Calculated band gaps of crystals that contain arsenic

This table presents the band gaps of 8 crystals that contain arsenic. The values were computed with r2SCAN using VASP 6.6.1. All calculations start from geometries that had been relaxed with LDA. The mean atomic mass is obtained from the formula, not from the computational results. Whether each of these crystals can actually be made is not settled by such calculations, and some are known only on paper.

| crystal | mean atomic mass (u) | band gap (eV) |
|---|---|---|
| Ta2Nb2Bi3As (C2) | 156 | 0.0 |
| HfTiOs2As2 (Amm2) | 126 | 0.0 |
| In6Sb5As (P3m1) | 114 | 0.0 |
| Cs2YAsSe (P-6m2) | 102 | 0.3 |
| Ga6Sb2As3P (Pmm2) | 76 | 0.8 |
| Ga4Sb2AsN (R3m) | 76 | 0.0 |
| NiAs2 (C2/c) | 70 | 0.4 |
| GaAlAs2 (P3m1) | 62 | 1.3 |

As a rule, those crystals whose mean atomic mass is higher have a band gap that is smaller. An exception is Cs2YAsSe compared with Ga4Sb2AsN. Its mean atomic mass is higher: 102 u versus 76 u. Its band gap is larger: 0.3 eV versus 0.0 eV. Those 3 crystals in the table that contain gallium average 0.7 eV in band gap, while the others average 0.1 eV.